Below are mean nearest-neighbour distance and minimum direct gap of 10 crystals of space group R3m, calculated with PBE+D3(BJ) using CP2K.

```json
[
  {"crystal": "CsClO3", "mean nearest-neighbour distance (Å)": 1.883, "minimum direct gap (eV)": 4.978},
  {"crystal": "ZnCdSeS", "mean nearest-neighbour distance (Å)": 2.420, "minimum direct gap (eV)": 1.119},
  {"crystal": "In4Se3S", "mean nearest-neighbour distance (Å)": 2.642, "minimum direct gap (eV)": 0.168},
  {"crystal": "Al2Ga3As4P", "mean nearest-neighbour distance (Å)": 2.429, "minimum direct gap (eV)": 0.870},
  {"crystal": "GaTe", "mean nearest-neighbour distance (Å)": 2.564, "minimum direct gap (eV)": 0.513},
  {"crystal": "AlBP2", "mean nearest-neighbour distance (Å)": 2.071, "minimum direct gap (eV)": 1.603},
  {"crystal": "InSe", "mean nearest-neighbour distance (Å)": 2.670, "minimum direct gap (eV)": 0.306},
  {"crystal": "Zn3Cd3HgSe7", "mean nearest-neighbour distance (Å)": 2.527, "minimum direct gap (eV)": 0.152},
  {"crystal": "SiPbN2", "mean nearest-neighbour distance (Å)": 1.886, "minimum direct gap (eV)": 1.412},
  {"crystal": "AgBiTeSe", "mean nearest-neighbour distance (Å)": 2.813, "minimum direct gap (eV)": 0.844}
]
```

The largest mean nearest-neighbour distance in the table belongs to AgBiTeSe, at 2.813 Å, and the smallest to CsClO3, at 1.883 Å. As a rule, the entries with a larger minimum direct gap are those with a smaller mean nearest-neighbour distance. The trend does not hold for AgBiTeSe and Zn3Cd3HgSe7. Although the minimum direct gap of AgBiTeSe is larger (0.844 eV versus 0.152 eV), its mean nearest-neighbour distance is larger (2.813 Å versus 2.527 Å).